### Table of band gaps for crystals of three elements

For 7 crystals of three elements, the band gaps were calculated with PBE, using CP2K, and are given in the following table. Before these calculations, the structures were relaxed with LDA. Mean atomic masses are included for reference. They are fixed by the formula and are not calculated quantities.

| crystal | structure | band gap (eV) | mean atomic mass (u) |
|---|---|---|---|
| Ga3AlN4 | Cm | 2.66 | 36.5 |
| SiGe3O8 | Immm | 2.44 | 31.2 |
| MgZnO2 | Imma | 1.94 | 30.4 |
| ZnHgF4 | Cmmm | 1.34 | 57.0 |
| PtIrGe2 | Pmn2_1 | 0.00 | 133.1 |
| BaPtAs | P6_3/mmc | 0.00 | 135.8 |
| HfTiN2 | P-6m2 | 0.00 | 63.6 |

A higher mean atomic mass goes, as a rule, with a smaller band gap. A counterexample is provided by Ga3AlN4 and MgZnO2. The mean atomic mass is 36.5 u for Ga3AlN4 and 30.4 u for MgZnO2, so that of Ga3AlN4 is higher. The band gap is 2.66 eV for Ga3AlN4 and 1.94 eV for MgZnO2, so that of Ga3AlN4 is larger.